Density and formation energy of crystals of space group Pmm2

The table lists density and formation energy for 11 crystals of space group Pmm2, calculated with optB88-vdW in SIESTA.

```
crystal,density (g/cm³),formation energy (eV/atom)
Ni2SCl2O,3.980,-0.808
KLaTi2O6,5.073,-3.567
AlIn5Sb2As4,5.125,-0.224
Ni2SI2O,5.515,-0.642
CaZnCu4O6,5.610,-1.307
AlCu6Sn,8.081,-0.057
In2Cu3Ag3,8.802,0.215
Ni3Cu3Sn2,9.187,0.004
ZnAg2Au,11.836,-0.095
Ni3Au3Sn2,12.614,0.105
Ag2AuRu,12.720,0.336
```

A higher formation energy generally goes with a higher density here, though not in every case. Not every pair fits. Although the formation energy of AlIn5Sb2As4 is higher than that of CaZnCu4O6 (-0.224 eV/atom, -1.307 eV/atom), its density, 5.125 g/cm³, is lower than the 5.610 g/cm³ of CaZnCu4O6. The 3 crystals that contain gold have a mean density of 12.390 g/cm³, the others one of 6.422 g/cm³.